Minimum direct gaps for crystals of space group Pmm2: calculated values

Below, the minimum direct gaps are listed for 12 crystals of space group Pmm2. These values were obtained from calculations with PBEsol in Quantum ESPRESSO 7.5. The column with the mean atomic mass is given by the formula alone and is not a calculated result. These results say nothing about whether each crystal can be made, and some of the crystals exist only on paper.

\begin{tabular}{lrr}
\hline
crystal & mean atomic mass (u) & minimum direct gap (eV) \\
\hline
NaZr2AlO6 & 32.8 & 2.5 \\
Ga3AlN4 & 36.5 & 2.2 \\
Ga3AlAs4 & 67.0 & 0.7 \\
HfPbSO2 & 89.9 & 1.4 \\
Zr2GaAuO6 & 54.5 & 0.6 \\
K2CaTiO4 & 28.8 & 0.7 \\
W3MoO12 & 52.5 & 0.4 \\
KNaAgI3 & 91.8 & 2.3 \\
Al5Sb3Te3 & 80.3 & 0.8 \\
HfSnPb2O6 & 80.8 & 2.4 \\
K2TaNbO6 & 44.8 & 2.1 \\
Al3InP3N & 37.8 & 0.9 \\
\hline
\end{tabular}

In this table, the mean atomic mass does not follow the minimum direct gap in any clear way. The largest minimum direct gap in the table is found for NaZr2AlO6 (2.5 eV), and the smallest for W3MoO12 (0.4 eV).